Listed below are 14 crystals that contain tellurium with their elastic constant C12, elastic constant C11, transverse speed of sound and elastic constant C44. All values were computed with PBEsol using VASP.

\begin{tabular}{lrrrrr}
\hline
crystal & structure & C12 (GPa) & C11 (GPa) & transverse speed of sound (km/s) & C44 (GPa) \\
\hline
Be4Te3O & P-43m & 57.59 & 118 & 2.978 & 61.4 \\
Ge4Te3S & R3m & 22.45 & 92 & 2.227 & 45.6 \\
SrMnTeO6 & P312 & 107.55 & 234 & 3.160 & 44.2 \\
In3AgP2Te2 & P-4m2 & 31.79 & 85 & 1.894 & 24.8 \\
In4GeBi2Te & I-42m & 31.35 & 52 & 1.597 & 21.1 \\
ZnTe & R3m & 37.43 & 85 & 2.041 & 20.1 \\
Sc2GeTe4 & I-4m2 & 12.43 & 137 & 2.331 & 19.9 \\
Al2HgTe4 & P-42m & 34.72 & 50 & 1.692 & 19.6 \\
Hg2TeSe & P-4m2 & 27.79 & 71 & 1.293 & 18.9 \\
HgTe & P3\_121 & 16.47 & 48 & 1.282 & 18.3 \\
Zn2Cd2TeS3 & R3m & 43.27 & 86 & 1.917 & 13.5 \\
Li5GaTeN2 & P4/mmm & 14.51 & 62 & 2.703 & 12.8 \\
Hg6TeS5 & P31m & 47.93 & 76 & 1.389 & 12.4 \\
TaNbTe8 & P422 & 20.05 & 86 & 1.685 & 11.1 \\
\hline
\end{tabular}

Crystals with a higher transverse speed of sound tend to have a higher elastic constant C11. A deviation: Li5GaTeN2 has transverse speed of sound 2.703 km/s and elastic constant C11 62 GPa, while TaNbTe8 has transverse speed of sound 1.685 km/s and elastic constant C11 86 GPa. Although the transverse speed of sound of Li5GaTeN2 is higher, its elastic constant C11 is lower.

For the 4 members that contain mercury, the mean transverse speed of sound is 1.414 km/s. For all other members it is 2.253 km/s. The transverse speed of sound is highest for SrMnTeO6 and lowest for HgTe, at 3.160 km/s and 1.282 km/s respectively.